We report here the density, minimum direct gap and effective hole mass of 7 crystals that contain germanium. Each value comes from an r2SCAN calculation run in VASP 6.6.1.

```
crystal,density (g/cm³),minimum direct gap (eV),hole mass (mₑ)
Zr2SiGeO8 (C2/m),5.3,1.87,1.75
ZrGe3O8 (Immm),5.9,2.30,1.57
TiSi2GeO8 (Imm2),4.8,2.27,1.44
ZrHfGeO6 (P3m1),7.9,2.77,1.04
Zn2Cu4SiGeS8 (C2),4.2,1.26,0.70
Ge3Sn2Te4Se (Cm),5.9,0.32,0.13
SiGe2 (I-4m2),4.4,0.72,0.13
```

At the upper end of the minimum direct gap column stands ZrHfGeO6 with 2.77 eV. At the lower end stands Ge3Sn2Te4Se with 0.32 eV. When the crystals are compared pairwise, the one with the larger effective hole mass mostly has the larger minimum direct gap too. Against this trend, Zr2SiGeO8 has a larger effective hole mass than ZrHfGeO6 (1.75 mₑ versus 1.04 mₑ), and still the minimum direct gap of Zr2SiGeO8 is smaller: 1.87 eV against 2.77 eV. The 4 crystals that contain oxygen have a mean minimum direct gap of 2.30 eV, the others one of 0.77 eV.